## Crystals of space group P-6m2 that contain gallium: formation energy and volume per atom

I calculated the formation energy and volume per atom of 9 crystals of space group P-6m2 that contain gallium with PBEsol in VASP, and the table below lists the results. Mean atomic masses follow from the formulas alone.

| crystal | mean atomic mass (u) | formation energy (eV/atom) | volume per atom (Å³) |
|---|---|---|---|
| YGaIn2Te6 | 115.4 | -0.2842 | 34.1 |
| GaInBi2Se6 | 107.6 | -0.3014 | 28.1 |
| GaInBi2S6 | 79.5 | -0.3926 | 24.3 |
| GaInBi2O6 | 69.8 | -1.4674 | 14.4 |
| TaVBe2Ga2 | 64.9 | -0.1430 | 12.6 |
| Zr4AlGaC2 | 60.7 | -0.7579 | 16.8 |
| GaIn5N6 | 60.7 | 0.0520 | 14.2 |
| Y2GaP3 | 56.7 | -0.8923 | 20.6 |
| MnGa2SiO6 | 31.8 | -1.8299 | 10.5 |

Crystals with a larger volume per atom mostly have a higher mean atomic mass as well, though not in every case. Y2GaP3 and TaVBe2Ga2 do not fit the trend: volume per atom 20.6 Å³ against 12.6 Å³, yet mean atomic mass 56.7 u against 64.9 u, so the mean atomic mass of Y2GaP3 is lower.